Using UPET 0.3.1 with PET-OMAD-S, mean nearest-neighbour distance and surface energy were calculated for 13 films that contain tellurium. The table gives the results.

```
crystal,crystal structure,film,mean nearest-neighbour distance (Å),surface energy (J/m²)
LuTe(11-20),NiAs type,10.0 Å,2.95,0.7
CoTe2(110),Pa-3,6.7 Å,2.48,0.8
ZnAlSbTe(11-20),R3m,6.5 Å,2.61,0.5
ZrTe(11-20),WC type,15.2 Å,2.87,1.1
CdHg4Te4Se(11-20),R3m,4.6 Å,2.70,0.1
Bi3SbTe5Se(010),Cm,6.5 Å,2.85,0.4
Cd5Te4S(11-20),R3m,6.7 Å,2.68,0.3
SnPbTe2(110),P4/mmm,9.7 Å,3.10,0.2
MgCdHgTe3(010),Imm2,9.2 Å,2.76,0.2
Cd2TeS(11-20),R3m,6.7 Å,2.55,0.3
Sn3TeSe2(100),Immm,4.4 Å,2.77,0.2
Hg3Te2Se(100),I-4m2,6.8 Å,2.70,0.2
CdTe(110),zinc blende,16.1 Å,2.78,0.3
```

The surface energy ranges from 0.1 J/m² for CdHg4Te4Se(11-20) to 1.1 J/m² for ZrTe(11-20). No clear relation between mean nearest-neighbour distance and surface energy shows up in this table. Mean surface energy: 0.2 J/m² for the 3 crystals that contain mercury, 0.5 J/m² for all others.